### Table of distance to the site's neighbours and substitution energy for point defects in crystals that contain antimony

Calculated values only: distance to the site's neighbours and substitution energy of 10 point defects in crystals that contain antimony, obtained with VASP at the r2SCAN level.

| crystal | crystal structure | defect | mean distance to neighbours (Å) | substitution energy (eV) |
|---|---|---|---|---|
| BaZnSbF | P4/nmm | Li-doped, cell of 32 atoms | 2.78 | −0.9 |
| ScPtSb | half-Heusler | Hf-doped, cell of 48 atoms | 2.69 | 1.5 |
| Ga4Sb3P | P-43m | Cd-doped, cell of 32 atoms | 2.71 | 0.7 |
| Na3SbO4 | P-43n | Sn-doped, cell of 32 atoms | 1.97 | 2.5 |
| Ga2SbAs | P3m1 | Si-doped, cell of 36 atoms | 2.39 | 0.6 |
| Li2TaSbO6 | R3 | Mo-doped, cell of 40 atoms | 1.97 | 4.3 |
| PbSbS2Br | C2/m | P-doped, cell of 30 atoms | 2.76 | 1.8 |
| OsSb2 | Pnnm | Ta-doped, cell of 24 atoms | 2.76 | 1.1 |
| InSb | zinc blende | Bi-doped, cell of 32 atoms | 2.90 | 0.3 |
| In2SbAs | P3m1 | Bi-doped, cell of 36 atoms | 2.86 | 0.4 |

The substitution energy mostly runs against the distance to the site's neighbours here, with some exceptions. P-doped PbSbS2Br and Si-doped Ga2SbAs go against this: P-doped PbSbS2Br has the larger distance to the site's neighbours (2.76 Å against 2.39 Å), yet its substitution energy is higher, 1.8 eV against 0.6 eV. Compare Li-doped BaZnSbF and P-doped PbSbS2Br. Their distances to the site's neighbours almost match (2.78 Å, 2.76 Å), while their substitution energies differ clearly (−0.9 eV, 1.8 eV). For these neutral defects, energies are taken with atoms exchanged with the pure elements.